Maximum atomic spin moment and band gap on the k-point mesh calculated for crystals of space group Cmcm

For 13 crystals of space group Cmcm, the maximum atomic spin moment and band gap on the k-point mesh are given in the following table. The values were obtained from calculations with PBE+U in VASP. A gap below 0.1 eV counts as zero.

| crystal | max. spin moment of an atom (μB) | gap on the k-point mesh (eV) |
|---|---|---|
| BaCa2V2O7 | 0.97 | 1.2 |
| Ba3VF10 | 1.04 | 2.6 |
| VCuGeO4 | 1.94 | 0.8 |
| RbLiMnO3 | 2.96 | 1.0 |
| CsNaMnO3 | 3.00 | 1.0 |
| BaSr2MnF10 | 3.26 | 0.9 |
| BaLa2Mn2O7 | 3.99 | 0.0 |
| TiMnTlF7 | 4.68 | 2.5 |
| Eu2LuRh2Si3 | 6.71 | 0.0 |
| Eu2Ta2O7 | 6.72 | 0.6 |
| EuAu5Si3 | 6.74 | 0.0 |
| Gd3ReO7 | 6.85 | 0.0 |
| Gd3ZnNi3 | 6.98 | 0.0 |

In general, the maximum atomic spin moment tends to be smaller where the band gap on the k-point mesh is larger. This is a tendency, not a strict rule. Not all crystals follow the trend, as TiMnTlF7 and VCuGeO4 show. The band gap on the k-point mesh is larger for TiMnTlF7 (2.5 eV versus 0.8 eV), but the maximum atomic spin moment of TiMnTlF7, 4.68 μB, is larger than that of VCuGeO4, 1.94 μB. When the mean band gap on the k-point mesh is taken separately, 2.0 eV is obtained for the 3 crystals that contain fluorine and 0.5 eV for the others.